Formation energy and density of states near the Fermi level across crystals that contain ruthenium

Below you'll find formation energy and density of states near the Fermi level for 15 crystals that contain ruthenium. These are calculated values. I used Quantum ESPRESSO 7.5 with PBEsol.

\begin{tabular}{lrrr}
\hline
crystal & structure & formation energy (eV/atom) & DOS within 0.2 eV of the Fermi level (states/eV per atom) \\
\hline
RhRu & Cmmm & 0.4213 & 1.7 \\
Co3Cu2Ru & Pmmm & 0.2272 & 1.0 \\
Co2Ru & CdI2 type & 0.1946 & 1.4 \\
FeRu & P4/nmm & 0.1075 & 1.0 \\
NbRuMo2 & Heusler & 0.0847 & 1.2 \\
PtRu2 & P6\_3/mmc & 0.0201 & 1.1 \\
Mn6PdRu & P-6m2 & -0.0132 & 1.1 \\
Ir3Ru7 & P3m1 & -0.0294 & 0.8 \\
Nb2Co3Ru3 & P-4m2 & -0.1411 & 1.1 \\
V4Ru4N & Imm2 & -0.1928 & 0.9 \\
TiRu2W & P4/mmm & -0.2716 & 0.7 \\
Al5CuRu4 & P-6m2 & -0.3824 & 0.5 \\
Ta2NbRuN4 & Pmm2 & -0.8578 & 0.4 \\
Al5Rh4Ru & P4/m & -1.0365 & 0.2 \\
Sr2ZrRuO6 & C2/m & -2.6569 & 0.3 \\
\hline
\end{tabular}

For formation energy, RhRu is at the top with 0.4213 eV/atom. Sr2ZrRuO6 is at the bottom with -2.6569 eV/atom. There is a rough trend. A higher formation energy mostly comes with a higher density of states near the Fermi level. Compare Co3Cu2Ru with NbRuMo2. Co3Cu2Ru has a higher formation energy (0.2272 eV/atom against 0.0847 eV/atom). Its density of states near the Fermi level, though, is lower: 1.0 states/eV per atom against 1.2 states/eV per atom.